The table below lists the mean nearest-neighbour distance, density and formation energy of 10 crystals that contain tantalum, as calculated with PBE in Quantum ESPRESSO 7.5. No calculation is needed for the mean atomic mass, since it follows from the formula alone.

| crystal | structure | mean nearest-neighbour distance (Å) | density (g/cm³) | formation energy (eV/atom) | mean atomic mass (u) |
|---|---|---|---|---|---|
| TaNbCu2O6 | R3 | 2.00 | 7.3 | -1.9364 | 49.7 |
| TiTaCo2 | P4/mmm | 2.56 | 10.7 | -0.2573 | 86.7 |
| TiTa2VC2 | Pm | 2.10 | 10.4 | -0.6118 | 80.8 |
| TiTaNb5N7 | I4mm | 2.17 | 8.8 | -1.1077 | 56.5 |
| Ta3Nb2C5 | I4/mmm | 2.23 | 11.7 | -0.6395 | 78.9 |
| TaAgS2 | P6_3mc | 2.47 | 8.0 | -0.7318 | 88.2 |
| HfTiTaNbO8 | Cmm2 | 2.03 | 7.2 | -2.8973 | 52.4 |
| Ta5AlC6 | Pmmm | 2.21 | 12.6 | -0.5148 | 83.6 |
| Ta3Nb2VN6 | P-6 | 2.07 | 10.7 | -1.1253 | 72.0 |
| TaO2 | P4_2/mnm | 2.02 | 9.8 | -2.5677 | 71.0 |

The highest density in this set belongs to Ta5AlC6 (12.6 g/cm³), and the lowest density belongs to HfTiTaNbO8 (7.2 g/cm³). Across the table, crystals with a higher density mostly have a higher formation energy as well, although the link is not strict. The comparison between Ta3Nb2VN6 and TaAgS2 departs from this pattern, since Ta3Nb2VN6 has the higher density, 10.7 g/cm³ against 8.0 g/cm³, while its formation energy is lower, -1.1253 eV/atom against -0.7318 eV/atom. For the 3 entries that contain carbon, the density averages 11.6 g/cm³, compared with 8.9 g/cm³ for all other entries.